## Point defects in crystals that contain nitrogen compared by distance to the site's neighbours and substitution energy

The table lists the distance to the site's neighbours and substitution energy of 8 point defects in crystals that contain nitrogen, all calculated with r2SCAN+D4 in the unnamed code.

| crystal | crystal structure | defect | mean distance to neighbours (Å) | substitution energy (eV) |
|---|---|---|---|---|
| Zn3N2 | Ia-3 | P-doped, cell of 40 atoms | 2.358 | 0.161 |
| GaN | zinc blende | F-doped, cell of 32 atoms | 2.231 | 0.506 |
| ZnCN2 | I-42d | Cd-doped, cell of 48 atoms | 2.204 | 0.813 |
| ZnSiN2 | Pna2_1 | Ag-doped, cell of 32 atoms | 2.212 | 3.805 |
| AlGa3In2N6 | P3m1 | C-doped, cell of 36 atoms | 1.979 | 3.944 |
| B3PC6N2 | P1 | S-doped, cell of 48 atoms | 1.826 | 4.462 |
| InN | wurtzite | Se-doped, cell of 48 atoms | 2.092 | 4.549 |
| BN | wurtzite | F-doped, cell of 72 atoms | 1.833 | 7.152 |

On the whole, the substitution energy is lower where the distance to the site's neighbours is larger, although the rule is not strict. One exception is Ag-doped ZnSiN2, which has a larger distance to the site's neighbours than Cd-doped ZnCN2 (2.212 Å against 2.204 Å) but a higher substitution energy (3.805 eV against 0.813 eV). Although the distance to the site's neighbours of Cd-doped ZnCN2 (2.204 Å) is close to that of Ag-doped ZnSiN2 (2.212 Å), their substitution energies differ clearly: 0.813 eV against 3.805 eV. Averaged over the 3 crystals that contain zinc, the substitution energy comes to 1.593 eV. For the remaining crystals the mean is 4.123 eV. Of the crystals in the table, F-doped BN has the highest substitution energy, at 7.152 eV, while P-doped Zn3N2 has the lowest, at 0.161 eV. We treat the defects as neutral, and their energies are taken relative to the pure elements with which atoms are exchanged.